### Crystals that contain phosphorus and their effective electron mass, band gap and formation energy

We report the effective electron mass, band gap and formation energy of 6 crystals that contain phosphorus. The values were obtained from rev-vdW-DF2 calculations in VASP.

```json
[
  {"crystal": "CrPCl (P3m1)", "electron mass (mₑ)": 1.1, "band gap (eV)": 0.325, "formation energy (eV/atom)": -0.39},
  {"crystal": "Al2B3PN4 (Cm)", "electron mass (mₑ)": 0.8, "band gap (eV)": 0.364, "formation energy (eV/atom)": -0.79},
  {"crystal": "GePbPBr (Pmn2_1)", "electron mass (mₑ)": 0.3, "band gap (eV)": 0.487, "formation energy (eV/atom)": -0.43},
  {"crystal": "CrPS4 (C2/m)", "electron mass (mₑ)": 1.1, "band gap (eV)": 0.520, "formation energy (eV/atom)": -0.53},
  {"crystal": "B3PN2 (Cm)", "electron mass (mₑ)": 0.4, "band gap (eV)": 0.810, "formation energy (eV/atom)": -0.69},
  {"crystal": "As2PH5O10 (P-1)", "electron mass (mₑ)": 0.6, "band gap (eV)": 3.480, "formation energy (eV/atom)": -1.28}
]
```

Crystals with a larger band gap tend to have a lower formation energy. A departure from this pattern appears for CrPS4 and Al2B3PN4. The band gap is larger for CrPS4 (0.520 eV) than for Al2B3PN4 (0.364 eV), yet the formation energy is higher for CrPS4 (-0.53 eV/atom) than for Al2B3PN4 (-0.79 eV/atom). Across the table, the band gap spans from 0.325 eV for CrPCl up to 3.480 eV for As2PH5O10.